For 11 crystals of space group R-3m that contain fluorine, the table reports mean nearest-neighbour distance and minimum direct gap as obtained from calculations with PBEsol. These calculations were carried out in VASP 6.6.1.

| crystal | mean nearest-neighbour distance (Å) | minimum direct gap (eV) |
|---|---|---|
| Li4AsF | 2.160 | 1.3 |
| K4AsF | 2.878 | 0.5 |
| LiAg3H4F8 | 1.431 | 1.7 |
| PtGeF6 | 1.995 | 2.1 |
| KClF2 | 2.082 | 3.5 |
| Na3Li2F5 | 2.168 | 6.8 |
| NaClF2 | 1.961 | 3.4 |
| KAsF6 | 1.901 | 5.0 |
| SrCdI2F2 | 2.709 | 2.5 |
| SrPbI2F2 | 2.835 | 3.0 |
| AgHF2 | 1.470 | 1.4 |

At 2.878 Å, the mean nearest-neighbour distance of K4AsF is the largest in the set. At 1.431 Å, that of LiAg3H4F8 is the smallest. The table shows no clear relation between the minimum direct gap and the mean nearest-neighbour distance.